### Change in volume per atom and substitution energy for niobium-doped crystals

The table below lists 13 niobium-doped crystals with their change in volume per atom and substitution energy. All values were calculated with MACE-MPA-0+D3(BJ) in MACE 0.3.16.

```
crystal    crystal structure                      defect  change in volume (%)  substitution energy (eV)
ZnAl2SiO6              P-3m1  Nb-doped, cell of 40 atoms                  3.34                       0.1
Ba2ZrTiO6              Fm-3m  Nb-doped, cell of 40 atoms                  1.29                       1.1
WMoTeSe3                P3m1  Nb-doped, cell of 24 atoms                  1.22                      -0.9
WSe2                P6_3/mmc  Nb-doped, cell of 24 atoms                  1.18                      -0.9
WMoSeS3                 P3m1  Nb-doped, cell of 24 atoms                  0.77                      -0.4
Ta3S5                     P1  Nb-doped, cell of 32 atoms                  0.39                       0.0
WMo3S8                 P-6m2  Nb-doped, cell of 48 atoms                  0.33                      -0.3
Mo2SeS3                P-6m2  Nb-doped, cell of 36 atoms                  0.32                      -0.4
Mo4Se5S3                P3m1  Nb-doped, cell of 36 atoms                  0.31                      -0.5
W2MoS6                    Cm  Nb-doped, cell of 36 atoms                  0.16                      -0.3
Mo2TeS3                 P3m1  Nb-doped, cell of 24 atoms                 -0.09                      -0.5
TaCuS3                  Pnma  Nb-doped, cell of 40 atoms                 -0.14                       0.3
InSb             zinc blende  Nb-doped, cell of 32 atoms                 -0.47                       2.1
```

Sorting by substitution energy does not bring any clear order into change in volume per atom for this set. The 5 crystals that contain selenium have a mean substitution energy of -0.6 eV. For the others the mean is 0.3 eV.

All defects here are neutral. Their energies refer to atoms exchanged with the pure elements.